# Sheets that contain antimony: mean nearest-neighbour distance and layer spacing

The table lists the mean nearest-neighbour distance and layer spacing of 17 sheets that contain antimony. All values were calculated with PET-MAD-S 1.6+D3(BJ) in UPET.

```
crystal                           form  mean nearest-neighbour distance (Å)  layer spacing (Å)
Bi5SbTe9                      2 layers                                3.058             10.601
Bi3SbTe6                      2 layers                                3.045             10.596
BiSb3Te6                      2 layers                                3.007             10.552
InBiSb4Te9                    2 layers                                2.992             10.421
Bi2Sb2Te5Se                   2 layers                                3.016             10.409
Bi2SbAsTe5Se                  2 layers                                2.937             10.278
In2BiSbTe6                    2 layers                                2.960             10.149
ScSb3Te4Se2                   2 layers                                2.806             10.120
Sb2Te2Se                      3 layers                                2.945             10.078
ScBiSb2Te3Se3                 2 layers                                2.811             10.051
Sb2Te2S                       2 layers                                2.895              9.951
Sb2TeSe2       turned 180°, Se over Sb                                2.902              9.934
Sb2TeSeS                      3 layers                                2.851              9.693
Sb4Se3S3                      3 layers                                2.726              9.569
BiSbI6                        2 layers                                3.037              6.945
MgSbSe3                       2 layers                                2.543              6.802
SbBr3                         2 layers                                2.817              6.348
```

Sorting by layer spacing roughly sorts the crystals by mean nearest-neighbour distance as well. Where the layer spacing is larger, the mean nearest-neighbour distance is usually larger. ScSb3Te4Se2 and BiSbI6 run against this trend. ScSb3Te4Se2 has the larger layer spacing (10.120 Å against 6.945 Å). Yet its mean nearest-neighbour distance is smaller, at 2.806 Å against 3.037 Å. The mean layer spacing is 10.218 Å for the 13 crystals that contain tellurium. It is 7.416 Å for all other crystals listed. Of all crystals listed, Bi5SbTe9 has the largest layer spacing (10.601 Å). SbBr3 has the smallest layer spacing (6.348 Å).